## Results for films with (111) faces: mean nearest-neighbour distance and surface energy

This table holds the calculated mean nearest-neighbour distance and surface energy of 6 films with (111) faces. The calculations were done in CP2K 2026.2 at the PBEsol level.

| crystal | crystal structure | film | mean nearest-neighbour distance (Å) | surface energy (J/m²) |
|---|---|---|---|---|
| Ru(111) | fcc | 6.5 Å | 2.61 | 2.7 |
| Ca2Si(111) | antifluorite | 16.6 Å | 3.08 | 0.5 |
| SrF2(111) | fluorite | 13.3 Å | 2.49 | 0.4 |
| BaCl2(111) | fluorite | 4.2 Å | 3.19 | 0.2 |
| CaCl2(111) | fluorite | 15.3 Å | 2.88 | 0.2 |
| Rb2PdCl6(111) | Fm-3m | 5.7 Å | 2.56 | 0.1 |

The largest mean nearest-neighbour distance in the table belongs to BaCl2(111), with 3.19 Å, and the smallest to SrF2(111), with 2.49 Å. For these crystals, the surface energy and the mean nearest-neighbour distance appear to be unrelated.